Calculated density, volume per atom and formation energy for crystals that contain gallium

Below are the density, volume per atom and formation energy of 17 crystals that contain gallium. None of these numbers are measured. They come from rev-vdW-DF2 calculations done in VASP 6.6.1. The mean atomic mass column comes from the chemical formula alone, not from the calculations.

\begin{tabular}{lrrrr}
\hline
crystal & density (g/cm³) & mean atomic mass (u) & volume per atom (Å³) & formation energy (eV/atom) \\
\hline
GaB5As2N4 (P3m1) & 4.0 & 27 & 11.4 & -0.52 \\
GaAuH4 (Cmmm) & 6.5 & 45 & 11.5 & 0.29 \\
Sc6Ga2O (Fm-3m) & 4.3 & 47 & 18.3 & -1.04 \\
AlGaBAs3 (Cm) & 4.5 & 55 & 20.6 & -0.04 \\
ScGa2B3As6 (P3m1) & 5.4 & 56 & 17.1 & 0.06 \\
Ga3InS4 (Cm) & 4.1 & 57 & 22.8 & -0.69 \\
YGa2B3As6 (P3m1) & 5.6 & 59 & 17.7 & 0.08 \\
TiGa3 (I4/mmm) & 6.8 & 64 & 15.6 & -0.38 \\
GaCI (P-3m1) & 5.8 & 70 & 19.9 & 0.18 \\
GaSe (rock salt) & 5.9 & 74 & 20.9 & -0.40 \\
GaAsTeSe2 (Cm) & 5.9 & 86 & 24.3 & -0.22 \\
Ga2TeSe (P3m1) & 5.2 & 87 & 27.8 & -0.42 \\
Ga2Te2Se (R-3m) & 6.3 & 95 & 25.0 & -0.22 \\
Ga2Te2Se (R3m) & 6.2 & 95 & 25.4 & -0.24 \\
GaTe (P-6m2) & 5.3 & 99 & 30.7 & -0.32 \\
ScGaGe2Te5 (P3m1) & 5.9 & 100 & 27.9 & -0.42 \\
GaBiTeSe2 (P3m1) & 6.9 & 113 & 27.1 & -0.29 \\
\hline
\end{tabular}

Of all the entries, GaTe comes out with the largest volume per atom (30.7 Å³) and GaB5As2N4 with the smallest (11.4 Å³). If you compare mean atomic masses and volumes per atom, the crystals with the higher mean atomic masses mostly also have the larger volumes per atom. TiGa3 goes against this. Its mean atomic mass is higher than that of AlGaBAs3 (64 u against 55 u), yet its volume per atom is smaller (15.6 Å³ against 20.6 Å³). Averaged over the 7 entries that contain tellurium, the volume per atom is 26.9 Å³, compared with 17.6 Å³ for the remaining ones.